Computed maximum atomic spin moment and formation energy of crystals of space group Cmce

The table below lists maximum atomic spin moment and formation energy for 10 crystals of space group Cmce, all calculated with PBE in VASP.

| crystal | max. spin moment of an atom (μB) | formation energy (eV/atom) |
|---|---|---|
| Mn2AlIn2 | 2.9 | 0.034 |
| Y2Ni3Ge4 | 0.0 | −0.634 |
| Sr3NiBi3 | 0.0 | −0.606 |
| MnSiP | 0.0 | −0.311 |
| Ba2SrNiP3 | 0.0 | −0.851 |
| Cr2AlSn2 | 2.0 | 0.115 |
| TiFeSn3 | 2.2 | −0.029 |
| FeCoSi4 | 0.0 | −0.396 |
| TiVPb3 | 1.1 | 0.180 |
| K2GaFeAs2 | 2.8 | −0.246 |

If you compare crystals two at a time, the one with the larger maximum atomic spin moment mostly also has the higher formation energy. The tendency does not hold for K2GaFeAs2 and TiVPb3. The maximum atomic spin moment is 2.8 μB for K2GaFeAs2 and 1.1 μB for TiVPb3, while the formation energy is −0.246 eV/atom and 0.180 eV/atom respectively, so the formation energy of K2GaFeAs2 is lower.